We computed the minimum direct gap, electron affinity and ionisation energy of 10 films with (10-10) faces with r2SCAN in the unnamed code. The values are listed below. The crystal structures used here had been relaxed beforehand with PBE.

```
crystal,crystal structure,film,minimum direct gap (eV),electron affinity (eV),ionisation energy (eV)
CaLiAs(10-10),P-62m,18.6 Å,1.23,1.8,3.1
Ge(10-10),R-3,"9.4 Å, H-capped",0.92,4.1,4.6
HgTe(10-10),P3_221,13.7 Å,0.96,4.0,5.0
Mg2Zn3SnSe3S3(10-10),P31m,6.0 Å,1.81,3.5,5.1
CdPbTe2(10-10),R-3m,7.8 Å,1.10,4.1,5.1
Ga5InAs3P3(10-10),P31m,18.1 Å,1.33,3.9,5.2
Ga6Sb3AsP2(10-10),P31m,6.2 Å,1.17,4.6,5.3
SiGe(10-10),R-3m,"4.6 Å, H-capped",2.27,3.0,5.3
CdS(10-10),wurtzite,18.1 Å,1.68,4.5,6.2
Al5InN6(10-10),P31m,9.6 Å,2.83,3.4,6.3
```

In most cases, a larger minimum direct gap goes together with a higher ionisation energy. Mg2Zn3SnSe3S3(10-10) is an exception to this trend: its minimum direct gap is larger than that of Ga6Sb3AsP2(10-10) (1.81 eV against 1.17 eV), yet its ionisation energy is lower (5.1 eV against 5.3 eV). Averaged over the 3 crystals that contain arsenic, the ionisation energy is 4.5 eV. For the others, the mean is 5.4 eV.